This page gathers volume per atom, net spin moment per atom and band gap on the k-point mesh for 13 crystals that contain boron. None of these numbers are measured. They come from PBE+U calculations run in VASP. Gaps under 0.1 eV are given as zero.

<table>
<tr><th>crystal</th><th>structure</th><th>volume per atom (Å³)</th><th>net moment per atom (μB)</th><th>gap on the k-point mesh (eV)</th></tr>
<tr><td>CrBO3</td><td>R-3c</td><td>9.09</td><td>0.6</td><td>2.52</td></tr>
<tr><td>CoRhBO4</td><td>Pnma</td><td>9.71</td><td>0.0</td><td>1.42</td></tr>
<tr><td>VZn3B2O8</td><td>Pmc2_1</td><td>10.13</td><td>0.1</td><td>1.69</td></tr>
<tr><td>CoB2O4F</td><td>P3_2</td><td>10.33</td><td>0.2</td><td>0.35</td></tr>
<tr><td>Cr3BTeO9</td><td>P6_3</td><td>10.34</td><td>0.6</td><td>2.13</td></tr>
<tr><td>Ni4B3BiO10</td><td>Cm</td><td>10.56</td><td>0.0</td><td>2.65</td></tr>
<tr><td>GdIr4B4</td><td>P4_2/n</td><td>13.00</td><td>0.8</td><td>0.00</td></tr>
<tr><td>KCoBO3</td><td>P2_12_12_1</td><td>13.92</td><td>0.0</td><td>3.02</td></tr>
<tr><td>RbFeB3O6</td><td>P-1</td><td>14.10</td><td>0.4</td><td>3.57</td></tr>
<tr><td>Gd2HfRh5B2</td><td>P4/mbm</td><td>15.39</td><td>1.4</td><td>0.00</td></tr>
<tr><td>EuRh4B</td><td>P6/mmm</td><td>15.83</td><td>1.1</td><td>0.00</td></tr>
<tr><td>Eu5Ni2B6</td><td>R-3m</td><td>17.34</td><td>2.8</td><td>0.00</td></tr>
<tr><td>Gd3Ru6Sn2B2</td><td>P-62m</td><td>18.26</td><td>1.6</td><td>0.00</td></tr>
</table>

The largest volume per atom in the table belongs to Gd3Ru6Sn2B2 (18.26 Å³). The smallest volume per atom belongs to CrBO3 (9.09 Å³). If you compare pairs of crystals, the one with the larger net spin moment per atom mostly also has the larger volume per atom. Compare CrBO3 with KCoBO3: CrBO3 has a larger net spin moment per atom (0.6 μB versus 0.0 μB), and still its volume per atom of 9.09 Å³ is smaller than the 13.92 Å³ of KCoBO3. Averaged over the 8 crystals that contain oxygen, the volume per atom is 11.02 Å³, compared with 15.96 Å³ for the rest.